For 8 crystals of four elements we calculated the band gap and effective hole mass with PW91 in SIESTA, and the results are gathered in the table below. Before these calculations, all structures were relaxed with LDA. The mean atomic mass is included for reference and is fixed by the formula, not by any calculation.

| crystal | mean atomic mass (u) | band gap (eV) | hole mass (mₑ) |
|---|---|---|---|
| SnPbBi2O6 (R3) | 83.99 | 2.1 | 1.30 |
| TiPbBi2O6 (R3) | 76.90 | 1.9 | 0.88 |
| HfPbBi2O6 (R3) | 89.96 | 2.1 | 0.87 |
| ZrPbBi2O6 (R3) | 81.24 | 2.1 | 0.83 |
| MgCdPF (P-6m2) | 46.67 | 0.6 | 0.69 |
| Al2Ga2P3N (I-42m) | 37.54 | 0.9 | 0.55 |
| ZrTi2Pb3O9 (P4mm) | 63.50 | 1.6 | 0.49 |
| Zn5CdSe3S3 (Cm) | 64.37 | 1.5 | 0.38 |

As a rule of thumb for this table, a higher mean atomic mass goes along with a larger effective hole mass, though not in every case. One exception to this is Zn5CdSe3S3, which has a higher mean atomic mass than MgCdPF (64.37 u against 46.67 u), yet its effective hole mass of 0.38 mₑ is smaller than the 0.69 mₑ of MgCdPF. The largest effective hole mass in the table belongs to SnPbBi2O6 (1.30 mₑ), and the smallest to Zn5CdSe3S3 (0.38 mₑ).

Band gaps calculated with PW91 are usually smaller than measured ones.